## Crystals that contain carbon: minimum direct gaps

This table collects calculated minimum direct gaps for 8 crystals that contain carbon, obtained with SOGGA as implemented in VASP 6.6.1. Before these calculations, all structures had been relaxed with HSE06+D3. No calculation is needed for the mean atomic mass, which is determined by the formula.

```
crystal  structure  minimum direct gap (eV)  mean atomic mass (u)
CF4           C2/c                    9.395                 17.60
CO2           Pnma                    6.654                 14.67
CS2           Pnma                    3.309                 25.38
CS2           Cmce                    3.262                 25.38
H12C11S        P-1                    2.759                  7.34
Se2C          Pnma                    2.547                 56.65
Se2C        rutile                    2.418                 56.65
Te2C          Pnma                    1.219                 89.07
```

Where the minimum direct gap is larger, the mean atomic mass is in most cases lower. For CF4 and H12C11S, the tendency is reversed. Although CF4 has the larger minimum direct gap (9.395 eV against 2.759 eV), its mean atomic mass of 17.60 u is higher than that of H12C11S, 7.34 u. The minimum direct gap ranges from 1.219 eV for Te2C to 9.395 eV for CF4.